### A table of net spin moments per atom for crystals of space group Pmn2_1

We calculated the net spin moments per atom of 9 crystals of space group Pmn2_1 using PBE as implemented in VASP 6.6.1. The table below collects the values. Before these calculations, the crystal structures had been relaxed with PBEsol. The mean atomic mass in the table was not a result of the calculations. It followed directly from the chemical formula.

| crystal | net moment per atom (μB) | mean atomic mass (u) |
|---|---|---|
| FeIrTeC | 0.000 | 96.9 |
| MnCo2WP2 | 0.530 | 69.8 |
| MnCo2MoP2 | 0.527 | 55.1 |
| Mn2AsP | 0.741 | 53.9 |
| FeRuCS | 0.171 | 50.2 |
| MnFeP2 | 0.226 | 43.2 |
| TiRuO4 | 0.025 | 35.5 |
| NbVO4 | 0.328 | 34.6 |
| FeCoB2 | 0.265 | 34.1 |

No crystal in the table exceeded the net spin moment per atom of Mn2AsP, which came to 0.741 μB, and none fell below the 0.000 μB of FeIrTeC. Knowing the net spin moment per atom of a crystal here said little about its mean atomic mass. The 4 crystals that contain phosphorus had a mean net spin moment per atom of 0.506 μB, the rest one of 0.158 μB.

The calculations left open whether all of these crystals could be made. A few existed only as predictions on paper.